### Films that contain gold: density of states near the Fermi level and work function

Calculations with PBEsol in VASP 6.6.1 gave the density of states near the Fermi level and work function of the 10 films that contain gold listed here.

| crystal | crystal structure | film | DOS within 0.2 eV of the Fermi level (states/eV per atom) | work function (eV) |
|---|---|---|---|---|
| Au3S2O(10-10) | – | 10 Å, O at the surface | 0.33 | 5.77 |
| LaAg2Au9(0001) | – | 7 Å, Ag at the surface | 0.33 | 4.92 |
| In2AuSb3(010) | Imm2 | 14.0 Å | 0.39 | 4.66 |
| CuAuGeSn(10-10) | – | 7 Å, Ge at the surface | 0.42 | 4.47 |
| Ag8Au(110) | – | 12 Å, Ag at the surface | 0.31 | 4.38 |
| AuSn2(001) | Pbca | 11.8 Å | 0.44 | 4.35 |
| AgAu2(110) | – | 9 Å, Ag at the surface | 0.33 | 4.34 |
| In4Au(100) | C2/m | 12.3 Å | 0.47 | 4.15 |
| In4Au3Sn8(001) | – | 10 Å, In at the surface | 0.52 | 3.90 |
| AuRhPb4(100) | I422 | 10.4 Å | 0.55 | 3.88 |

The table showed a tendency for crystals of larger work function to have a lower density of states near the Fermi level. Compared with AgAu2(110), CuAuGeSn(10-10) had a larger work function, 4.47 eV against 4.34 eV, but a higher density of states near the Fermi level, 0.42 states/eV per atom against 0.33 states/eV per atom, contrary to the tendency.